Table of electron affinity, minimum direct gap and ionisation energy for films that contain niobium

This table summarises the electron affinity, minimum direct gap and ionisation energy of 12 films that contain niobium. Each value comes from a PBE calculation run in CP2K. The geometries used here were obtained from an earlier relaxation with PBEsol.

```
crystal         crystal structure    film  electron affinity (eV)  minimum direct gap (eV)  ionisation energy (eV)
NbSeBr(001)                 F-43m  10.3 Å                    4.46                    0.292                     4.7
NbSiC2(11-20)              P6_3mc   6.4 Å                    3.61                    0.599                     4.1
YNbSN2(11-20)               P-6m2   5.5 Å                    4.31                    1.115                     5.4
NbNO(001)                  P2_1/c   5.1 Å                    5.07                    1.689                     6.8
Sc2TaNbO8(001)               Immm   3.4 Å                    4.21                    2.364                     6.4
Nb2O5(010)                   Pmmn   6.4 Å                    4.13                    2.807                     5.9
NaNbO3(11-20)                 R3c   8.2 Å                    4.32                    2.911                     7.2
ScNbO4(001)                  P2/c  10.1 Å                    3.70                    3.063                     6.8
Li2TaNbO6(010)               Amm2   9.8 Å                    4.56                    3.092                     7.7
NbAlO4(001)                  C2/m  18.5 Å                    3.68                    3.317                     6.9
NbGaO4(110)                  C2/m  10.8 Å                    3.89                    3.418                     7.2
LiNbO3(11-20)                 R-3   5.2 Å                    3.36                    3.776                     7.1
```

Crystals with a larger minimum direct gap generally have a higher ionisation energy as well, although the trend is not without exceptions. The tendency does not hold for LiNbO3(11-20) and Li2TaNbO6(010). The minimum direct gap is 3.776 eV for LiNbO3(11-20) and 3.092 eV for Li2TaNbO6(010), while the ionisation energy is 7.1 eV and 7.7 eV respectively, so the ionisation energy of LiNbO3(11-20) is lower.